Comparison of crystals of four elements by elastic constant C11, transverse speed of sound and density

For 14 crystals of four elements, the table gives the elastic constant C11, transverse speed of sound and density. These are calculated values, obtained with PET-OMat-S in UPET.

```
crystal,structure,C11 (GPa),transverse speed of sound (km/s),density (g/cm³)
CdCoC2S6,R-3,124.09,2.48,3.72
AlIn2Sb2P,I-4m2,88.18,2.26,4.76
Cd6Te3Se2S,P3m1,61.97,1.63,5.33
In8Sb3As4N,P3m1,56.56,1.55,5.45
GeSnTeSe,R3m,65.42,1.70,5.80
BaZrFe2O6,P4/mmm,244.42,3.01,6.00
CdSnPbS3,P3m1,80.54,1.82,6.11
CdCu2PbTe4,I-42m,53.17,1.46,6.23
NaEuInHg,P4/nmm,44.52,1.30,7.22
TiNb3CN3,P4/mmm,572.28,4.22,7.29
Al3CoNiPt,P4mm,235.15,2.75,8.52
LaYGa4Rh6,P6/mmm,224.81,2.87,8.85
Hf2CoNiSi2,R3m,246.04,2.85,9.15
CrWMoC2,R3m,407.24,2.70,10.75
```

The transverse speed of sound spans a range from 1.30 km/s for NaEuInHg up to 4.22 km/s for TiNb3CN3, which mark the lowest and highest values in the set. The elastic constant C11 mostly follows the transverse speed of sound. Crystals whose transverse speed of sound is higher generally show a higher elastic constant C11. LaYGa4Rh6 runs against this trend. Its transverse speed of sound is higher than that of CrWMoC2 (2.87 km/s against 2.70 km/s), yet its elastic constant C11 is lower (224.81 GPa against 407.24 GPa).